### Outward shift of the neighbours and maximum shift of a host atom of point defects in crystals that contain manganese from calculation

Here we gather the calculated outward shift of the neighbours and maximum shift of a host atom of 11 point defects in crystals that contain manganese. Every value was obtained with MACE-MPA-0 using MACE 0.3.16.

```
crystal,crystal structure,defect,mean outward shift of neighbours (Å),max. shift of a host atom (Å)
MnP2O6,P-31m,"P vacancy, cell of 26 atoms",0.14,0.49
MnAs2O6,P-31m,"As vacancy, cell of 26 atoms",0.14,0.41
RbMnF3,cubic perovskite,"Mn vacancy, cell of 29 atoms",0.30,0.31
Li2MnSiO4,I-42m,"O vacancy (site 2 of 2), cell of 31 atoms",0.00,0.23
MnHg,CsCl type,"Hg-on-Mn antisite, cell of 32 atoms",0.11,0.11
MnFe,CsCl type,"Fe vacancy, cell of 31 atoms",-0.10,0.10
MnFe7N2,P4/mmm,"N vacancy, cell of 39 atoms",-0.06,0.10
Ti2MnNiO6,R3,"Ni-on-Mn antisite, cell of 40 atoms",-0.06,0.07
Ta3Mn3Sb2,Pmm2,"Mn vacancy (14-fold site), cell of 31 atoms",0.00,0.07
LiMn2Se4,spinel,"Li vacancy, cell of 27 atoms",-0.04,0.05
Mn3Si,Fm-3m,"Mn vacancy (next to 8 Mn), cell of 31 atoms",-0.01,0.02
```

- The maximum shift of a host atom ranges from 0.02 Å for the Mn vacancy in Mn3Si up to 0.49 Å for the P vacancy in MnP2O6, so these two crystals mark the smallest and the largest maximum shift of a host atom in the table.
- Crystals with a larger outward shift of the neighbours tend to have a larger maximum shift of a host atom as well, although this is a tendency rather than a strict rule.
- The Mn vacancy in Mn3Si and the Fe vacancy in MnFe run against this tendency. The Mn vacancy in Mn3Si has the larger outward shift of the neighbours (-0.01 Å against -0.10 Å), while its maximum shift of a host atom of 0.02 Å is smaller than the 0.10 Å of the Fe vacancy in MnFe.
- A mean maximum shift of a host atom of 0.30 Å is found for the 4 crystals that contain oxygen, against 0.11 Å for all the rest.